**Outward shift of the neighbours, density of states near the Fermi level and defect formation energy for a set of point defects in crystals that contain indium**

The table lists the outward shift of the neighbours, density of states near the Fermi level and defect formation energy of 6 point defects in crystals that contain indium, calculated with r2SCAN+D3(BJ) in the unnamed plane-wave code.

```
crystal   crystal structure                                                defect  mean outward shift of neighbours (Å)  DOS within 0.4 eV of the Fermi level (states/eV per atom)  defect formation energy (eV)
LiIn2Ru             Heusler                          Li vacancy, cell of 31 atoms                                  -0.1                                                      0.442                          0.78
GaInP2                 R-3m                           P vacancy, cell of 27 atoms                                   0.2                                                      0.279                         -0.29
ZrTiInN               P-6m2  In vacancy (next to 6 In and 6 Ti), cell of 31 atoms                                   0.0                                                      0.512                          2.64
In4CuAg                I422                          Cu vacancy, cell of 23 atoms                                   0.0                                                      0.387                          0.29
InSb3Te6                R3m            Te vacancy (site 5 of 6), cell of 29 atoms                                  -0.1                                                      0.228                          1.63
La4InTe3             I4/mmm            Te vacancy (site 1 of 2), cell of 31 atoms                                   0.0                                                      0.533                          4.83
```

In most cases, the crystals with the higher defect formation energy also have the higher density of states near the Fermi level. Against this tendency, the Te vacancy in InSb3Te6 has a higher defect formation energy than the Cu vacancy in In4CuAg (1.63 eV against 0.29 eV) and yet a lower density of states near the Fermi level (0.228 states/eV per atom against 0.387 states/eV per atom). The defect formation energy is highest for the Te vacancy in La4InTe3 and lowest for the P vacancy in GaInP2, at 4.83 eV and -0.29 eV. All defects are neutral. Their energies assume that atoms are exchanged with the pure elements.